## Crystals of four elements and their density and formation energy

The table holds 6 crystals of four elements. It lists their density and formation energy. SIESTA 5.4.2 was used to compute these with AM05. The mean atomic mass is not a calculated result. It follows from the formula.

```
crystal,structure,density (g/cm³),mean atomic mass (u),formation energy (eV/atom)
Sr2HfTaO6,I4/m,7.891,63.07,-3.221
CaSn2PbO6,P4/mmm,7.098,58.07,-1.749
ScAlB2N4,Pm,3.521,18.70,-1.216
HfTiV2Se8,Cmm2,6.051,80.00,-0.816
Cd2SnTeS2,Imm2,6.243,89.21,-0.388
InAg9BiSb,P3m1,10.335,118.03,0.016
```

- InAg9BiSb has the highest formation energy in the table, at 0.016 eV/atom. Sr2HfTaO6 has the lowest, at -3.221 eV/atom.
- Crystals with a higher formation energy mostly have a higher mean atomic mass as well. This is a tendency, not a strict rule.
- ScAlB2N4 and Sr2HfTaO6 go against this tendency. ScAlB2N4 has the higher formation energy, -1.216 eV/atom against -3.221 eV/atom. Yet its mean atomic mass is lower, 18.70 u against 63.07 u.